## Calculated density of states near the Fermi level and substitution energy of point defects in crystals that contain sulfur

Here is what I got for 17 point defects in crystals that contain sulfur. The table lists their density of states near the Fermi level and substitution energy, all calculated with r2SCAN+D3(BJ) in GPAW 26.7.0.

```
crystal	crystal structure	defect	DOS within 0.4 eV of the Fermi level (states/eV per atom)	substitution energy (eV)
TaMoS4	Pmmn	As-doped, cell of 24 atoms	0.4	2.534
TaMo3S8	P-6m2	As-doped, cell of 36 atoms	0.2	2.560
NbMoSe2S2	P-6m2	Cl-doped, cell of 24 atoms	0.3	-0.815
ZrTiSeS3	P3m1	Bi-doped, cell of 24 atoms	0.4	2.416
VWTe2S2	P-6m2	Sb-doped, cell of 24 atoms	0.4	3.060
TaWSeS3	P3m1	As-doped, cell of 24 atoms	0.5	1.659
Ti2SnS6	P-31m	Bi-doped, cell of 27 atoms	0.2	4.284
TaMoSe2S2	P-6m2	Fe-doped, cell of 24 atoms	0.2	2.541
TaW3Te2S6	P3m1	Sb-doped, cell of 36 atoms	0.2	0.194
ZrPtSe2S2	P3m1	Cl-doped, cell of 24 atoms	0.2	-0.103
PtSeS	P-3m1	Ga-doped, cell of 24 atoms	0.2	-0.294
NbMoSe3S	P3m1	As-doped, cell of 24 atoms	0.3	2.205
Nb2CS2	R-3m	Cl-doped, cell of 35 atoms	0.3	-0.575
TiSnTe2S2	P3m1	P-doped, cell of 24 atoms	0.3	1.173
TaSnSeS3	Pm	Ga-doped, cell of 24 atoms	0.3	-0.356
TaMoSeS3	P3m1	I-doped, cell of 24 atoms	0.2	0.559
NbMo3S8	Pmm2	Bi-doped, cell of 24 atoms	0.3	5.802
```

As far as I can tell, the substitution energy doesn't follow the density of states near the Fermi level here, in either direction. I get the highest substitution energy for Bi-doped NbMo3S8, 5.802 eV, and the lowest substitution energy for Cl-doped NbMoSe2S2, −0.815 eV. The defects are neutral, and their energies refer to atoms exchanged with the pure elements.